Crystals that contain tellurium: density and volume per atom

Calculations with r2SCAN+SOC in the unnamed code provided the density and volume per atom for the 15 crystals that contain tellurium in the following table.

| crystal | structure | density (g/cm³) | volume per atom (Å³) |
|---|---|---|---|
| Zn2HgTe3 | I2_12_12_1 | 7.145 | 27.7 |
| AgInTe2 | R-3m | 7.278 | 27.3 |
| AgInTe2 | I-42d | 5.815 | 34.1 |
| CaZnTe2 | P-31m | 5.248 | 28.5 |
| HgZnTe2 | P6_3mc | 6.816 | 31.7 |
| Mg2GaAgTe4 | I-42m | 4.737 | 32.3 |
| ZnInPTe | R3m | 5.192 | 27.1 |
| Mg5ZnTe6 | P-31m | 5.082 | 25.9 |
| ScGeBiTe4 | I-4m2 | 6.220 | 31.9 |
| Zn2TeS | P3m1 | 5.032 | 24.0 |
| Zn2TeSe | P3m1 | 5.460 | 25.6 |
| HgZnTe2 | P-4m2 | 6.829 | 31.7 |
| ThTe2 | Pnma | 8.427 | 32.0 |
| CdAg2SnTe4 | I-42m | 5.843 | 34.0 |
| Nb3Te4 | P6_3/m | 7.069 | 26.5 |

Of all entries, ThTe2 has the highest density (8.427 g/cm³) and Mg2GaAgTe4 the lowest (4.737 g/cm³). In this set of crystals, the volume per atom does not follow the density in any clear way.

Density equals the mean atomic mass divided by the volume per atom. With mass in u and volume in Å³, multiplying by 1.6605 gives g/cm³. Taking only the 3 crystals that contain mercury, the mean density comes to 6.930 g/cm³. The remaining crystals give 5.950 g/cm³.

A calculated result does not mean that a crystal can be made. Some entries here exist only on paper.